## Films with (110) faces: calculated density of states near the Fermi level and work function

In the table, calculated values of the density of states near the Fermi level and work function are given for 12 films with (110) faces. The calculations were performed with VASP at the LDA level. The geometries used were obtained from a preceding relaxation with PBEsol.

\begin{tabular}{lrrrr}
\hline
crystal & crystal structure & film & DOS within 0.2 eV of the Fermi level (states/eV per atom) & work function (eV) \\
\hline
CoNiPd2(110) & Pmmm & 8.5 Å & 1.476 & 5.4 \\
HfAlPd(110) & half-Heusler & 4.3 Å & 1.248 & 4.2 \\
LaCd(110) & – & 11 Å, Cd at the surface & 1.166 & 3.2 \\
FeRh(110) & CsCl type & 6.3 Å & 1.142 & 5.2 \\
AlCoCu(110) & I4mm & 10.0 Å & 0.771 & 5.0 \\
TiNbGe4(110) & F222 & 6.5 Å & 0.526 & 4.6 \\
TiAlNiRu(110) & P4mm & 6.4 Å & 0.490 & 4.8 \\
CoSi2(110) & fluorite & 5.6 Å & 0.486 & 5.1 \\
YBi(110) & rock salt & 11.0 Å & 0.340 & 4.1 \\
NiPdSi2(110) & P2\_1/m & 8.6 Å & 0.329 & 4.9 \\
RuSi(110) & CsCl type & 12.4 Å & 0.316 & 5.2 \\
ScN(110) & rock salt & 7.9 Å & 0.139 & 3.5 \\
\hline
\end{tabular}

The extremes of the work function are given by CoNiPd2(110) with 5.4 eV at the upper end and by LaCd(110) with 3.2 eV at the lower end. No clear relation between the work function and the density of states near the Fermi level is apparent in this table. A mean work function of 5.2 eV is obtained for the 3 crystals that contain cobalt, compared with 4.4 eV for the rest.